The minimum direct gap and mean nearest-neighbour distance in this table were calculated for 8 crystals of space group P3m1 with GFN1-xTB. The calculations were run in tblite. The mean atomic mass is taken from the formula of each crystal, not from the calculations.

| crystal | minimum direct gap (eV) | mean atomic mass (u) | mean nearest-neighbour distance (Å) |
|---|---|---|---|
| B3PN2 | 2.121 | 15.2 | 1.63 |
| W3MoSe5S3 | 0.861 | 94.9 | 2.48 |
| ZrSi3Ge3C | 1.026 | 50.7 | 2.27 |
| Ge3SnC4 | 2.798 | 48.1 | 1.95 |
| B3AsP2 | 2.962 | 28.2 | 1.99 |
| W4SeS7 | 1.494 | 86.6 | 2.43 |
| WMo3Se7S | 0.733 | 88.0 | 2.55 |
| CuAgCl2 | 1.690 | 60.6 | 2.43 |

Of all entries, WMo3Se7S has the smallest minimum direct gap at 0.733 eV, and B3AsP2 the largest at 2.962 eV. Taken as a whole, the table shows a tendency for the minimum direct gap to be smaller in crystals whose mean atomic mass is higher. W3MoSe5S3 goes against this trend. Its mean atomic mass is higher than that of WMo3Se7S, 94.9 u against 88.0 u. Yet its minimum direct gap is larger, 0.861 eV against 0.733 eV. Averaged over the 3 crystals that contain sulfur, the minimum direct gap is 1.029 eV, compared with 2.119 eV for the rest.